Table of densities of states near the Fermi level for crystals of space group R-3m

Using LDA as implemented in GPAW, the densities of states near the Fermi level were computed for 12 crystals of space group R-3m. The table summarizes these values. The atomic positions and cell shapes were optimized in advance with another method, PBE. While the other quantities were calculated, the mean atomic mass is obtained simply from the formula.

| crystal | mean atomic mass (u) | DOS within 0.2 eV of the Fermi level (states/eV per atom) |
|---|---|---|
| TiAl | 37 | 1.121 |
| Al4CoNi | 38 | 0.538 |
| Al4CoCu | 38 | 0.482 |
| Al4CoRh | 45 | 0.501 |
| Al4Ni2IrRu | 65 | 0.543 |
| Al4Ni2PtRu | 65 | 0.571 |
| CaGa2Sb2 | 85 | 0.078 |
| AlCuTe2 | 86 | 0.479 |
| TaWC2 | 97 | 0.386 |
| AlAgTe2 | 98 | 0.374 |
| Mg2ZnPt3 | 117 | 0.417 |
| AlAuTe2 | 120 | 0.466 |

The highest density of states near the Fermi level in the table belongs to TiAl (1.121 states/eV per atom), while CaGa2Sb2 has the lowest (0.078 states/eV per atom). A higher mean atomic mass usually goes together with a lower density of states near the Fermi level in this table. Not every pair follows this rule. With 120 u against 85 u, AlAuTe2 has a higher mean atomic mass than CaGa2Sb2, but its density of states near the Fermi level is higher: 0.466 states/eV per atom compared with 0.078 states/eV per atom. Exchanging one element for its heavier neighbour in the same group does not shift the density of states near the Fermi level consistently, as the series AlCuTe2 0.479 states/eV per atom, AlAgTe2 0.374 states/eV per atom, AlAuTe2 0.466 states/eV per atom shows. The mean density of states near the Fermi level is 0.564 states/eV per atom among the 9 crystals that contain aluminium and 0.294 states/eV per atom among those that do not.